This exercise uses 13 films with (111) faces. Their work function and density of states near the Fermi level come from calculations with PBE in CP2K. Before these calculations, the structures had been relaxed with PBEsol.

```
crystal         crystal structure                     film  work function (eV)  DOS within 0.2 eV of the Fermi level (states/eV per atom)
NbCd3(111)                      –  12 Å, Cd at the surface                4.06                                                       1.04
AlIn3Pt2(111)                   –  15 Å, Al at the surface                4.35                                                       0.41
Sc3Al(111)                      –  10 Å, Sc at the surface                3.80                                                       1.53
LaPd3(111)             Cu3Au type                    9.6 Å                3.45                                                       0.36
Nb(111)                       bcc                    8.5 Å                3.89                                                       1.28
Ru(111)                       fcc                    8.7 Å                4.98                                                       1.61
Ga3Au2Sb(111)                   –  14 Å, Sb at the surface                4.27                                                       0.34
TiPt3(111)             Cu3Au type                   13.5 Å                5.20                                                       0.40
CoSi2(111)               fluorite                   18.4 Å                5.13                                                       0.48
GaNi3(111)             Cu3Au type                    8.1 Å                4.86                                                       0.93
Ga3InAu2(111)                   –  14 Å, In at the surface                3.86                                                       0.40
Ti2Co3Si4(111)                  –   9 Å, Ti at the surface                2.57                                                       0.81
Ti3Au(111)             Cu3Au type                    9.3 Å                4.27                                                       1.59
```

TiPt3(111) has the largest work function in the table, 5.20 eV. The smallest work function belongs to Ti2Co3Si4(111), with 2.57 eV. Sort the crystals by work function. The density of states near the Fermi level then rises and falls without a clear trend. Nb(111) and Ga3InAu2(111) are almost alike in work function, with 3.89 eV and 3.86 eV. In density of states near the Fermi level they are clearly apart, with 1.28 states/eV per atom and 0.40 states/eV per atom.